Listed below are 6 mercury-doped crystals that contain oxygen together with their maximum gap near the Fermi level, maximum atomic spin moment, change in volume per atom and substitution energy, as calculated with PBE using VASP 6.6.1.

| crystal | crystal structure | defect | max. gap near the Fermi level (eV) | max. spin moment of an atom (μB) | change in volume (%) | substitution energy (eV) |
|---|---|---|---|---|---|---|
| Al2O3 | C2/m | Hg-doped, cell of 30 atoms | 3.0 | 0.200 | 5.10 | 9.3 |
| AlBO3 | R-3c | Hg-doped, cell of 40 atoms | 4.2 | 0.191 | 5.79 | 9.2 |
| GaInO3 | Cm | Hg-doped, cell of 30 atoms | 0.7 | 0.121 | 2.50 | 5.3 |
| In2O3 | R-3c | Hg-doped, cell of 30 atoms | 0.3 | 0.130 | 1.26 | 4.6 |
| NaNO3 | R-3c | Hg-doped, cell of 40 atoms | 1.5 | 0.392 | 3.89 | 4.2 |
| CrInH2O4 | Pm | Hg-doped, cell of 32 atoms | 1.1 | 2.685 | 1.39 | 3.5 |

Among these crystals, Hg-doped AlBO3 has the largest change in volume per atom, at 5.79 %, and Hg-doped In2O3 the smallest, at 1.26 %. A crystal with a larger change in volume per atom usually also has a larger maximum gap near the Fermi level, with some exceptions. The trend does not hold for Hg-doped GaInO3 and Hg-doped CrInH2O4. Although the change in volume per atom of Hg-doped GaInO3 is larger, at 2.50 % compared with 1.39 %, its maximum gap near the Fermi level is smaller: 0.7 eV against 1.1 eV. Splitting the table by whether the crystals contain indium gives a mean change in volume per atom of 1.72 % for those 3 and 4.93 % for the rest.

The defects are neutral, and their energies refer to atoms exchanged with the pure elements.